**Young's modulus, maximum zone-centre phonon frequency without LO shift, elastic constant C13 and elastic constant C33 of crystals of space group R-3m**

The values in the following table are Young's modulus, maximum zone-centre phonon frequency without LO shift, elastic constant C13 and elastic constant C33 for 6 crystals of space group R-3m, all computed with PET-OMat-S in UPET.

| crystal | Young's modulus (GPa) | max. phonon at Γ, no LO shift (cm⁻¹) | C13 (GPa) | C33 (GPa) |
|---|---|---|---|---|
| PrY | 45.8 | 103.05 | 17.8 | 62.48 |
| Nb2SiC | 102.6 | 620.85 | 164.4 | 207.40 |
| InFe6Si | 132.2 | 371.37 | 65.2 | 260.34 |
| Al3Co2 | 149.3 | 362.11 | 65.7 | 276.75 |
| AlCu2Ru | 121.3 | 335.29 | 88.3 | 328.87 |
| Ni2PdPt | 215.5 | 249.67 | 124.6 | 341.94 |

Broadly, a higher Young's modulus comes with a higher elastic constant C33 in this table, although the pattern is not strict. For InFe6Si and AlCu2Ru the order is different: InFe6Si has the higher Young's modulus (132.2 GPa versus 121.3 GPa), while its elastic constant C33 (260.34 GPa) is lower than that of AlCu2Ru (328.87 GPa). Of all entries, Ni2PdPt shows the highest Young's modulus (215.5 GPa) and PrY the lowest (45.8 GPa).